Computed density of states near the Fermi level, mean nearest-neighbour distance and formation energy for crystals of four elements

All values in the table were calculated with r2SCAN using VASP. They cover the density of states near the Fermi level, mean nearest-neighbour distance and formation energy of 15 crystals of four elements.

<table>
<tr><th>crystal</th><th>structure</th><th>DOS within 0.2 eV of the Fermi level (states/eV per atom)</th><th>mean nearest-neighbour distance (Å)</th><th>formation energy (eV/atom)</th></tr>
<tr><td>GaIn3Te3Se</td><td>Cm</td><td>0.397</td><td>2.9525</td><td>-0.3750</td></tr>
<tr><td>BiAs3Te4Se2</td><td>Imm2</td><td>0.482</td><td>2.8731</td><td>0.0967</td></tr>
<tr><td>SrAg2BiP</td><td>I4mm</td><td>0.463</td><td>2.8156</td><td>-0.3792</td></tr>
<tr><td>ZnInBiTe</td><td>R3m</td><td>0.027</td><td>2.7559</td><td>-0.2516</td></tr>
<tr><td>ZrHf2TaSi4</td><td>Pmmm</td><td>0.455</td><td>2.6692</td><td>-0.3995</td></tr>
<tr><td>BaNa2NCl</td><td>P4/mmm</td><td>0.178</td><td>2.6303</td><td>-0.8684</td></tr>
<tr><td>ZrHfSiGe</td><td>P2_1/m</td><td>0.286</td><td>2.6090</td><td>-0.8465</td></tr>
<tr><td>NiPd3Pt2Ge3</td><td>Pm</td><td>0.229</td><td>2.4527</td><td>-0.4565</td></tr>
<tr><td>CoNiRuSi6</td><td>Imm2</td><td>0.313</td><td>2.3196</td><td>-0.3761</td></tr>
<tr><td>Ti6AlSnC2</td><td>Fm-3m</td><td>0.691</td><td>2.2751</td><td>-0.6852</td></tr>
<tr><td>TaRuCN</td><td>P4/mmm</td><td>0.654</td><td>2.1725</td><td>-0.1173</td></tr>
<tr><td>AlGaBiN</td><td>Pmm2</td><td>0.325</td><td>2.1619</td><td>-0.1220</td></tr>
<tr><td>Si2Ge2PbC</td><td>Imm2</td><td>0.019</td><td>2.1308</td><td>0.2758</td></tr>
<tr><td>VRuCN</td><td>P3m1</td><td>0.494</td><td>2.0476</td><td>-0.3040</td></tr>
<tr><td>ZnSi2GeN4</td><td>I-4</td><td>0.080</td><td>1.8577</td><td>-0.5426</td></tr>
</table>

Of all entries, the formation energy is highest for Si2Ge2PbC, at 0.2758 eV/atom, and lowest for BaNa2NCl, at -0.8684 eV/atom. There is no clear relation between formation energy and density of states near the Fermi level in this table.